Computed values of transverse speed of sound and elastic constant C44 for crystals of three elements

The transverse speed of sound and elastic constant C44 of 15 crystals of three elements were obtained from MACE-MPA-0 calculations run in MACE, and the results are tabulated here.

| crystal | transverse speed of sound (km/s) | C44 (GPa) |
|---|---|---|
| Mg4Te3Se (P-4m2) | 1.9 | 18.2 |
| Zn2TeSe (P3m1) | 2.0 | 18.3 |
| CoNiPt (P3m1) | 2.7 | 87.9 |
| Fe3Co2Pd (P-3m1) | 2.8 | 61.5 |
| HfGeO4 (F-43m) | 2.2 | 23.5 |
| AgAsS2 (R-3m) | 2.0 | 15.1 |
| NbCo4W (F-43m) | 2.7 | 89.9 |
| BaNbO3 (cubic perovskite) | 3.3 | 57.7 |
| Sc2InN3 (P-3m1) | 4.4 | 89.2 |
| Al3InO6 (R-3) | 4.5 | 88.7 |
| Al8AsP7 (R3) | 3.8 | 39.1 |
| V2MnFe (P4/mmm) | 3.6 | 91.5 |
| CoCuRu (I4mm) | 2.9 | 108.9 |
| ZnFe3N (Pm-3m) | 3.2 | 78.7 |
| Cd3Se2S (P-3m1) | 2.1 | 29.2 |

- Of the crystals in the table, Al3InO6 had the highest transverse speed of sound, at 4.5 km/s, and Mg4Te3Se the lowest, at 1.9 km/s.
- The elastic constant C44 tended to follow the transverse speed of sound. Crystals whose transverse speed of sound was higher generally showed a higher elastic constant C44.
- Al8AsP7 and NbCo4W went against this. With a transverse speed of sound of 3.8 km/s, Al8AsP7 exceeded NbCo4W, at 2.7 km/s, yet the elastic constant C44 of Al8AsP7 was 39.1 GPa and thus lower than the 89.9 GPa of NbCo4W.
- A further exception was found for Al3InO6 and CoCuRu: Al3InO6 had the higher transverse speed of sound (4.5 km/s against 2.9 km/s), yet its elastic constant C44 was lower than that of CoCuRu (88.7 GPa against 108.9 GPa).
- The 3 crystals that contain selenium had a mean transverse speed of sound of 2.0 km/s, the others one of 3.2 km/s.